### Calculated net spin moment per atom and formation energy for crystals that contain germanium

Here we compare net spin moment per atom and formation energy for 9 crystals that contain germanium. The values come from calculations with PBE+U, run in VASP. Unlike the other values, the mean atomic mass is not computed. It is read off the formula.

| crystal | structure | net moment per atom (μB) | formation energy (eV/atom) | mean atomic mass (u) |
|---|---|---|---|---|
| Gd2Zn6Ge3 | P-62m | 0.00 | -0.374 | 84.1 |
| Ba2Eu3Ge7 | P-62m | 0.00 | -0.582 | 103.2 |
| BaV2Ge2O8 | P-3m1 | 0.31 | -2.377 | 39.4 |
| VTlGeO5 | C2/c | 0.12 | -1.934 | 51.0 |
| KVGe3O9 | P-6c2 | 0.00 | -2.162 | 32.3 |
| Cr2Ge4Pb3O14 | P1 | 0.26 | -1.909 | 53.9 |
| Eu2Ni3Ge2 | Pmma | 2.06 | -0.458 | 89.3 |
| Rb2CrGe3O9 | R3 | 0.13 | -2.117 | 39.0 |
| Na2VGe3O9 | P6_3/m | 0.00 | -2.158 | 30.6 |

Formation energy spans from -2.377 eV/atom for BaV2Ge2O8 to -0.374 eV/atom for Gd2Zn6Ge3. So Gd2Zn6Ge3 has the highest formation energy and BaV2Ge2O8 the lowest formation energy. Look at mean atomic mass and formation energy side by side. A higher mean atomic mass usually comes with a higher formation energy. Not every crystal fits. Ba2Eu3Ge7 has a higher mean atomic mass than Gd2Zn6Ge3 (103.2 u against 84.1 u), but a lower formation energy (-0.582 eV/atom against -0.374 eV/atom). A mean formation energy of -2.109 eV/atom holds for the 6 crystals that contain oxygen. The remaining crystals average -0.471 eV/atom.